**Computed maximum gap near the Fermi level and distance to the site's neighbours of point defects in crystals that contain gallium**

The following table holds the maximum gap near the Fermi level and distance to the site's neighbours of 14 point defects in crystals that contain gallium. Each value was obtained from a PBEsol calculation in VASP.

| crystal | crystal structure | defect | max. gap near the Fermi level (eV) | mean distance to neighbours (Å) |
|---|---|---|---|---|
| GaIn3P4 | P-43m | 6.25% Te | 0.6 | 2.81 |
| Al3Ga2P5 | Imm2 | Sn-doped, cell of 30 atoms | 1.4 | 2.52 |
| Ga2In3AsP4 | R3m | 8.33% Si | 0.5 | 2.47 |
| Ga3As2P | Cm | S-doped, cell of 24 atoms | 0.4 | 2.47 |
| Al3GaSb4 | R3m | Si-doped, cell of 32 atoms | 0.6 | 2.46 |
| Al4Ga4AsP7 | P3m1 | 4.76% Ge | 0.8 | 2.42 |
| Y2GaN3 | P3m1 | O-doped, cell of 24 atoms | 0.7 | 2.25 |
| LiGaO2 | R-3m | F-doped, cell of 28 atoms | 3.4 | 2.18 |
| Ga2HgS4 | I-4 | 10% Si, +1% biaxial strain in the (001) plane | 1.6 | 2.15 |
| ScGaO3 | C2/m | 16.7% N | 2.1 | 2.04 |
| GaInN2 | R3m | Zn-doped, cell of 28 atoms | 0.3 | 2.01 |
| Ga2O3 | C2/m | 8.33% N | 1.0 | 1.93 |
| GaAlN2 | P-4m2 | 12.5% Ge | 2.7 | 1.89 |
| AlGaIn2N4 | P3m1 | Si-doped, cell of 32 atoms | 0.4 | 1.84 |

The maximum gap near the Fermi level is largest for F-doped LiGaO2 (3.4 eV). It is smallest for Zn-doped GaInN2 (0.3 eV). Within this set, knowing the maximum gap near the Fermi level of a crystal says little about its distance to the site's neighbours. The 3 crystals that contain oxygen have a mean maximum gap near the Fermi level of 2.2 eV. The others average 0.9 eV.